The table lists Debye temperature and mean nearest-neighbour distance for 14 crystals of space group I4/m. All values were calculated with EAM in LAMMPS 22 Jul 2025.

```
crystal    elastic Debye temperature (K)  mean nearest-neighbour distance (Å)
Fe4Ni                                477                               2.4728
CoCu4                                362                               2.5367
Ta8Ni3Pt                             241                               2.5603
CoNi2Pt12                            270                               2.6806
Ni2CuPt12                            267                               2.6811
Co2NiPt12                            273                               2.6824
AgW4                                 348                               2.7587
AlPt4                                252                               2.7666
TaPt4                                155                               2.7759
Pd4W                                 222                               2.7845
CoAu4                                192                               2.7878
Pt4W                                 183                               2.7887
NiAg4                                252                               2.8073
Ag4Mo                                233                               2.8779
```

Compare the two ends. Ag4Mo shows the largest mean nearest-neighbour distance, 2.8779 Å. Fe4Ni shows the smallest mean nearest-neighbour distance, 2.4728 Å. Crystals with a larger mean nearest-neighbour distance mostly have a lower Debye temperature. The trend is not strict. One exception is AgW4 compared with Ta8Ni3Pt. The mean nearest-neighbour distance of AgW4 is larger (2.7587 Å against 2.5603 Å). Its Debye temperature, 348 K, is still higher than the 241 K of Ta8Ni3Pt.